**Computed change in volume per atom and substitution energy of some sulfur-doped crystals**

Here we compare 20 sulfur-doped crystals by their change in volume per atom and substitution energy. The values are not measured but calculated, with SevenNet-0 in SevenNet.

```
crystal,crystal structure,defect,change in volume (%),substitution energy (eV)
Rb2Te,antifluorite,"S-doped, cell of 24 atoms",-3.49,0.21
LuBi2ClO4,P4/mmm,"S-doped, cell of 32 atoms",-2.11,2.28
InCuSe2,I-42d,"S-doped, cell of 32 atoms",-1.00,-0.08
AlGaAsN,R3m,"S-doped, cell of 28 atoms",-0.61,-1.41
GaIn5As5P,P3m1,"S-doped, cell of 36 atoms",-0.21,-0.38
Mn6Ni16P7,Fm-3m,"S-doped, cell of 29 atoms",0.19,1.73
HfC,I4/mmm,"S-doped, +1% biaxial strain in the (001) plane, cell of 32 atoms",0.92,-1.11
HfN,NiAs type,"S-doped, −3% biaxial strain in the (0001) plane, cell of 36 atoms",1.45,2.72
WP,I4_1md,"S-doped, cell of 36 atoms",1.50,0.28
Zn5CdO6,P3m1,"S-doped, cell of 48 atoms",2.06,2.02
LaCuO3,R-3c,"S-doped, cell of 40 atoms",2.43,2.55
LaC2,I4/mmm,"S-doped, cell of 24 atoms",2.83,-1.12
ZnO,rock salt,"S-doped, cell of 32 atoms",3.13,2.43
MgSnN2,R3m,"S-doped, cell of 28 atoms",3.19,-1.36
SrTiO3,I4/mcm,"S-doped, cell of 40 atoms",3.25,3.87
TaNb5C6,R32,"S-doped, cell of 24 atoms",3.52,-0.07
Sc2AlInN4,I4/mmm,"S-doped, cell of 32 atoms",3.59,1.42
BaRuO3,P6_3/mmc,"S-doped, cell of 30 atoms",4.15,2.28
Li3N,P6/mmm,"S-doped, cell of 32 atoms",4.75,-1.90
Ca2PtO4,Pbam,"S-doped, cell of 28 atoms",5.06,2.19
```

The substitution energy ranges from −1.90 eV for S-doped Li3N to 3.87 eV for S-doped SrTiO3. In this table, change in volume per atom and substitution energy show no clear relation to each other. Dividing the table into the 7 crystals that contain oxygen and those that do not gives mean substitution energy values of 2.52 eV and −0.08 eV respectively.